### Distance to the site's neighbours, maximum gap near the Fermi level and change in volume per atom of point defects in crystals that contain cadmium

The table lists distance to the site's neighbours, maximum gap near the Fermi level and change in volume per atom for 15 point defects in crystals that contain cadmium. All values were calculated with PBE+D3(BJ) in VASP.

```
crystal     crystal structure                                                                defect  mean distance to neighbours (Å)  max. gap near the Fermi level (eV)  change in volume (%)
Cd2PCl                   P3m1                                                              16.7% Bi                           2.6373                                0.50                   5.7
CdH2O2                  P-3m1   F-doped, −1.6% biaxial strain in the (0001) plane, cell of 30 atoms                           1.5905                                1.59                   2.5
CdCl2                    R-3m                                                              8.33% Sb                           2.8704                                2.29                   2.0
MgCdCl4                  C2/m                                            Sb-doped, cell of 36 atoms                           2.8327                                2.48                   1.8
MgCdI2Br2                Pmm2                                                                25% Te                           2.7714                                1.73                   1.3
Cd2PI                     R3m                                             S-doped, cell of 28 atoms                           2.5917                                0.23                   0.8
CdHgBr4                 P-4m2  Te-doped, +0.75% biaxial strain in the (001) plane, cell of 24 atoms                           2.7065                                0.72                   0.3
CdPbI4                   P3m1                                            Au-doped, cell of 24 atoms                           3.0149                                1.18                  -0.2
MgCd5Te3S3                 Pm                                                                20% Al                           2.5840                                0.85                  -0.3
ZnCdSeS                   R3m                                                               14.3% P                           2.3565                                0.83                  -0.6
CdHgI2Br2               P-4m2                                            Te-doped, cell of 24 atoms                           2.7750                                0.34                  -0.7
CdPbTe2                   R3m                                            In-doped, cell of 28 atoms                           2.8968                                0.34                  -0.8
CdI2                   P6_3mc                                            Te-doped, cell of 24 atoms                           2.9139                                1.61                  -1.0
CdHgI4                  P-4m2                                                              6.25% Te                           2.7647                                1.08                  -1.5
CdMoTeO6              P-42_1m                                            Cu-doped, cell of 36 atoms                           2.0134                                2.09                  -1.9
```

The maximum gap near the Fermi level is largest for Sb-doped MgCdCl4 and smallest for S-doped Cd2PI, at 2.48 eV and 0.23 eV respectively. No clear trend links distance to the site's neighbours to maximum gap near the Fermi level in this set.